Here are 8 crystals with the cubic Laves structure with their density of states near the Fermi level, density and Drude plasma energy, all calculated with PBEsol in the unnamed plane-wave code.

| crystal | DOS within 0.2 eV of the Fermi level (states/eV per atom) | density (g/cm³) | Drude plasma energy (eV) |
|---|---|---|---|
| CaNi2 | 0.9 | 5.93 | 3.25 |
| BeCu2 | 0.5 | 6.44 | 8.07 |
| CaPd2 | 0.6 | 7.63 | 4.07 |
| SrRh2 | 1.1 | 8.80 | 4.18 |
| CaPt2 | 0.7 | 13.00 | 4.81 |
| CaIr2 | 0.9 | 13.45 | 3.61 |
| Cu2Au | 0.3 | 13.57 | 6.79 |
| LuAu2 | 0.8 | 15.93 | 5.48 |

On the whole, the Drude plasma energy falls as the density of states near the Fermi level rises: where the density of states near the Fermi level is higher, the Drude plasma energy tends to be lower. Against this tendency, LuAu2 has a higher density of states near the Fermi level than CaPd2 (0.8 states/eV per atom against 0.6 states/eV per atom) and yet a higher Drude plasma energy (5.48 eV against 4.07 eV). The Drude plasma energy is highest for BeCu2, at 8.07 eV, and lowest for CaNi2, at 3.25 eV. With one element going down a group (CaNi2 3.25 eV, CaPd2 4.07 eV, CaPt2 4.81 eV), the Drude plasma energy rises step by step. Of the crystals in the table, 4 contain calcium. Their mean Drude plasma energy is 3.94 eV, against 6.13 eV for the others.